## On the distance to the site's neighbours, change in volume per atom and maximum gap near the Fermi level of point defects in crystals that contain boron

The table below collects the distance to the site's neighbours, change in volume per atom and maximum gap near the Fermi level of 17 point defects in crystals that contain boron, all of which were calculated with PBE in VASP.

| crystal | crystal structure | defect | mean distance to neighbours (Å) | change in volume (%) | max. gap near the Fermi level (eV) |
|---|---|---|---|---|---|
| BC2N | P222_1 | 25% S | 1.7948 | 12.53 | 0.24 |
| NaMgBO3 | C2/c | 25% Ge | 1.7708 | 8.49 | 2.57 |
| AlGaB4N6 | P3m1 | 25% Si | 1.8240 | 7.56 | 2.17 |
| AlB3N4 | Cm | 6.25% Si | 1.9151 | 6.02 | 1.97 |
| B3PN2 | Cm | Ge-doped, cell of 36 atoms | 1.8392 | 4.30 | 0.50 |
| ScBO3 | R-3c | Ge-doped, cell of 30 atoms | 1.8154 | 3.24 | 2.53 |
| InBO3 | R-3c | 12.5% Si | 1.6055 | 3.12 | 2.15 |
| LuBO3 | R-3c | Ge-doped, cell of 30 atoms | 1.8054 | 2.84 | 2.25 |
| MgSnB2O6 | R-3 | 12.5% Si | 1.6166 | 2.72 | 3.04 |
| AlB4N5 | R3m | 6.25% Si | 1.7299 | 2.57 | 2.50 |
| GaBP2 | R3m | 25% Zn, +1.6% biaxial strain in the (0001) plane | 2.2900 | 2.00 | 0.36 |
| Al2B3N5 | Cm | 20% C | 1.5660 | 1.71 | 1.44 |
| B2Te5 | I4/m | Si-doped, cell of 28 atoms | 2.5639 | 1.37 | 0.64 |
| Ba2MgB6O12 | R-3 | K-doped, cell of 42 atoms | 2.9524 | 0.97 | 5.15 |
| GaB4P5 | Cm | Si-doped, cell of 30 atoms | 2.0637 | 0.09 | 0.28 |
| Al2BAs3 | P3m1 | Se-doped, cell of 24 atoms | 2.1844 | -0.20 | 0.52 |
| CaPtB2O6 | R-3 | Ga-doped, cell of 40 atoms | 2.0225 | -0.72 | 2.22 |

The largest maximum gap near the Fermi level in the table is found for K-doped Ba2MgB6O12, namely 5.15 eV, and the smallest for BC2N with 25% S, namely 0.24 eV. The maximum gap near the Fermi level offers little guidance as to the distance to the site's neighbours here, since the two show no clear connection across the table. The mean maximum gap near the Fermi level is 3.59 eV among the 3 crystals that contain magnesium and 1.41 eV among those that do not.